All 18 crystals of space group R3m that contain phosphorus in the table were run with SevenNet-0 in SevenNet 0.13.0, and the columns give Poisson's ratio, elastic constant C44, transverse speed of sound and density.

```
crystal      Poisson's ratio  C44 (GPa)  transverse speed of sound (km/s)  density (g/cm³)
Hf2PC                   0.41       11.0                               1.6              8.6
LaLuPCl                 0.33       26.2                               1.9              6.5
In4Sb2AsP               0.36       11.3                               1.5              5.2
Ga5Sb2As2P              0.33       14.2                               1.9              5.0
GaIn3Sb2P2              0.33       14.2                               1.8              5.0
Ga3InSb2P2              0.32       16.3                               2.0              4.9
In7Sb2P5                0.34       11.5                               1.8              4.9
GaIn4AsP4               0.30       20.0                               2.3              4.7
Ga7Sb2P5                0.33       19.5                               2.2              4.6
AlGaIn3P5               0.31       25.1                               2.6              4.1
Al3InSb2P2              0.33       16.3                               2.3              3.9
GaBP2                   0.33       34.1                               3.2              3.8
Al4SbAs2P               0.32       20.6                               2.7              3.5
Al7Sb2As2P3             0.33       19.3                               2.8              3.4
B2PN                    0.36       87.2                               5.0              3.2
Al5As3P2                0.30       32.2                               3.4              3.1
Al2AsP                  0.31       31.6                               3.5              3.0
Al5AsP2N2               0.34       35.0                               3.3              3.0
```

There is a tendency for transverse speed of sound and density to move in opposite directions: where the transverse speed of sound is higher, the density is usually lower. Against the tendency, B2PN and Al5AsP2N2 stand the other way round in density: B2PN has the higher transverse speed of sound (5.0 km/s vs. 3.3 km/s), but a density of 3.2 g/cm³, which is higher than 3.0 g/cm³. LaLuPCl and GaIn3Sb2P2 break the pattern as well. The transverse speed of sound of LaLuPCl is higher, at 1.9 km/s compared with 1.8 km/s, but its density (6.5 g/cm³) is higher than that of GaIn3Sb2P2 (5.0 g/cm³). Splitting the table, the 7 crystals that contain aluminium average 3.4 g/cm³ in density, and the others 5.1 g/cm³.